Lattice parameter a and band gap across crystals of space group P3m1 that contain nitrogen

This brief covers 12 crystals of space group P3m1 that contain nitrogen. Their lattice parameter a and band gap, as listed in the table, were calculated with WC in GPAW. With WC, calculated band gaps tend to fall below those obtained by measurement. These results do not indicate whether each crystal can actually be prepared. Some of the crystals exist only in calculations.

```
crystal,a (Å),band gap (eV)
AlBN2,2.8549,4.0
GaBN2,2.9035,3.0
InBN2,3.0390,0.8
ScBN2,3.0475,2.0
AlSiCN,3.0985,3.3
GaSiCN,3.1363,2.8
AlGa2SbN2,3.1532,0.0
GaBPN,3.1991,0.4
InSiCN,3.2500,1.5
GaInN2,3.3708,0.3
MgSnN2,3.4162,0.0
Ga3P2N,3.6677,0.0
```

In general, the lattice parameter a is smaller where the band gap is larger, although the trend is not strict. The tendency does not hold for GaSiCN and InBN2. Although GaSiCN has a larger band gap (2.8 eV, against 0.8 eV for InBN2), its lattice parameter a of 3.1363 Å is larger than the 3.0390 Å of InBN2. In the series AlSiCN 3.0985 Å, GaSiCN 3.1363 Å, InSiCN 3.2500 Å, where one element moves down its group, the lattice parameter a rises at each step. Among the crystals listed, Ga3P2N has the largest lattice parameter a (3.6677 Å) and AlBN2 the smallest (2.8549 Å).